## Net spin moment per atom and density of states near the Fermi level of sheets that contain vanadium

For 8 sheets that contain vanadium, the net spin moment per atom and density of states near the Fermi level were calculated with r2SCAN+rVV10 in VASP 6.6.1 and collected in the table below. Before these calculations, all structures had been relaxed using PBE+D3(BJ).

```json
[
  {"crystal": "VSn2S6", "form": "single layer", "net moment per atom (μB)": 0.111, "DOS within 0.2 eV of the Fermi level (states/eV per atom)": 0.11},
  {"crystal": "HfVSe4", "form": "2 layers", "net moment per atom (μB)": 0.193, "DOS within 0.2 eV of the Fermi level (states/eV per atom)": 0.31},
  {"crystal": "HfVS4", "form": "single layer", "net moment per atom (μB)": 0.167, "DOS within 0.2 eV of the Fermi level (states/eV per atom)": 0.33},
  {"crystal": "VSnSe4", "form": "single layer", "net moment per atom (μB)": 0.182, "DOS within 0.2 eV of the Fermi level (states/eV per atom)": 0.40},
  {"crystal": "VSnSeS3", "form": "single layer", "net moment per atom (μB)": 0.170, "DOS within 0.2 eV of the Fermi level (states/eV per atom)": 0.42},
  {"crystal": "V2CO2", "form": "3 layers", "net moment per atom (μB)": 0.356, "DOS within 0.2 eV of the Fermi level (states/eV per atom)": 0.50},
  {"crystal": "VPBr", "form": "4 layers", "net moment per atom (μB)": 0.233, "DOS within 0.2 eV of the Fermi level (states/eV per atom)": 0.53},
  {"crystal": "VTe2", "form": "2 layers", "net moment per atom (μB)": 0.450, "DOS within 0.2 eV of the Fermi level (states/eV per atom)": 0.57}
]
```

A higher density of states near the Fermi level mostly went together with a larger net spin moment per atom. Not every crystal followed this tendency. VSnSeS3, with a density of states near the Fermi level of 0.42 states/eV per atom, had a higher density of states near the Fermi level than HfVSe4 (0.31 states/eV per atom), yet its net spin moment per atom of 0.170 μB was smaller than the 0.193 μB of HfVSe4. The 3 crystals that contain sulfur had a mean net spin moment per atom of 0.149 μB, the others a mean of 0.283 μB.